Each row of the table is one of 9 films with (110) faces that contain antimony. The ionisation energy, band gap and electron affinity are given for each. The calculations used HSE06 and were run in VASP. The crystal structures were relaxed beforehand, with PBE.

```
crystal             crystal structure                    film  ionisation energy (eV)  band gap (eV)  electron affinity (eV)
GaSb(110)                 zinc blende                   4.4 Å                    5.26          1.611                     3.6
AlSb(110)                 zinc blende                  15.4 Å                    5.26          1.234                     4.0
In2SbP(110)                         –   9 Å, P at the surface                    5.23          0.968                     4.3
BSb(110)                            –  8 Å, Sb at the surface                    5.24          0.962                     4.3
InSb(110)                 zinc blende                   7.0 Å                    4.97          0.865                     4.1
Sr3Ca6BiSb2P3(110)                  –  9 Å, Sb at the surface                    3.81          0.821                     3.0
Ga2BiSb(110)                    I-42d                   8.9 Å                    4.56          0.800                     3.8
ZnSnSb2(110)                    I-42d                   6.8 Å                    4.91          0.326                     4.6
In2SbN(110)                         –   9 Å, N at the surface                    5.14          0.151                     5.0
```

A rough rule holds in this set. A higher ionisation energy tends to come with a larger band gap. Treat it as a tendency only. Here is a case that breaks the rule. In2SbN(110) has an ionisation energy of 5.14 eV, Sr3Ca6BiSb2P3(110) one of 3.81 eV. So the ionisation energy is higher for In2SbN(110). Its band gap is 0.151 eV, though, and that is smaller than 0.821 eV for Sr3Ca6BiSb2P3(110). GaSb(110) and In2SbP(110) have nearly equal ionisation energy, 5.26 eV and 5.23 eV. Yet for GaSb(110) the band gap is 1.611 eV, and for In2SbP(110) it is 0.968 eV.